For this exercise we take 11 crystals of space group P-6m2 and tabulate their density and formation energy, values that were calculated with PBEsol using the unnamed plane-wave code.

<table>
<tr><th>crystal</th><th>density (g/cm³)</th><th>formation energy (eV/atom)</th></tr>
<tr><td>Th2CoAu3</td><td>14.5</td><td>-0.453</td></tr>
<tr><td>TiTa2CN2</td><td>11.8</td><td>-1.066</td></tr>
<tr><td>Nd2GaAu2Bi</td><td>11.1</td><td>-0.668</td></tr>
<tr><td>TaNb2N3</td><td>10.6</td><td>-1.333</td></tr>
<tr><td>TaNbB2</td><td>8.5</td><td>-0.067</td></tr>
<tr><td>Eu6InAg</td><td>7.7</td><td>-0.199</td></tr>
<tr><td>LiCuAg2Se2</td><td>7.5</td><td>-0.259</td></tr>
<tr><td>HfNbAl3C4</td><td>6.5</td><td>-0.417</td></tr>
<tr><td>RbGe2AsBr2</td><td>4.7</td><td>-0.602</td></tr>
<tr><td>LaYAl6</td><td>4.0</td><td>-0.438</td></tr>
<tr><td>GeSnO4</td><td>2.9</td><td>-1.368</td></tr>
</table>

The formation energy ranges from -1.368 eV/atom for GeSnO4 up to -0.067 eV/atom for TaNbB2. No clear connection between the density and the formation energy can be read from these values.